### Bulk modulus, shear modulus, longitudinal speed of sound and mean nearest-neighbour distance across crystals that contain oxygen

Ran 7 crystals that contain oxygen in SIESTA 5.4.2 with WC. The table lists the resulting bulk modulus, shear modulus, longitudinal speed of sound and mean nearest-neighbour distance.

```
crystal	structure	bulk modulus (GPa)	shear modulus (GPa)	longitudinal speed of sound (km/s)	mean nearest-neighbour distance (Å)
KNbO3	R3m	145.0	58	6.92	2.090
HfO2	P4_2/mnm	231.6	107	6.30	2.079
NiO	R-3m	217.2	75	6.72	2.067
ZnCdO2	Pmc2_1	135.7	20	5.04	2.014
Ti2SnPbO6	I4mm	85.3	46	4.66	1.990
TiZn2PbO6	R3	175.6	63	6.05	1.973
HfGeO4	I-4m2	175.8	54	5.96	1.951
```

KNbO3 has the highest longitudinal speed of sound in the table, 6.92 km/s. Ti2SnPbO6 has the lowest, 4.66 km/s. Most crystals here follow one pattern. The higher the longitudinal speed of sound, the higher the shear modulus. A few break it. KNbO3 and HfO2 go against this. Longitudinal speed of sound: 6.92 km/s for KNbO3, 6.30 km/s for HfO2. Shear modulus: 58 GPa for KNbO3, 107 GPa for HfO2. So KNbO3 has the higher longitudinal speed of sound but the lower shear modulus.